Band gaps across crystals of four elements

VASP 6.6.1 calculations with evGW@r2SCAN give the band gaps of the 7 crystals of four elements listed here. Structures were relaxed beforehand with r2SCAN. The mean atomic mass requires no calculation beyond the formula.

\begin{tabular}{lrrr}
\hline
crystal & structure & band gap (eV) & mean atomic mass (u) \\
\hline
MgTaVO6 & Cm & 5.54 & 39.13 \\
Ba2HfTiO6 & P4mm & 5.13 & 59.70 \\
TaNbAg2O6 & R3 & 3.94 & 58.56 \\
Mg4BeCdTe6 & Cm & 3.88 & 82.02 \\
ZnBeTeSe & Pmm2 & 2.88 & 70.24 \\
Ga6SbAsP4 & C222 & 1.70 & 61.58 \\
AlHgAsSe & R3m & 1.22 & 95.37 \\
\hline
\end{tabular}

- Crystals with a larger band gap mostly have a lower mean atomic mass.
- Mg4BeCdTe6 and Ga6SbAsP4 run against this trend. The band gap of Mg4BeCdTe6 is larger (3.88 eV against 1.70 eV), but its mean atomic mass is higher (82.02 u against 61.58 u).
- Similar band gap (3.94 eV for TaNbAg2O6, 3.88 eV for Mg4BeCdTe6) does not imply similar mean atomic mass here: 58.56 u against 82.02 u.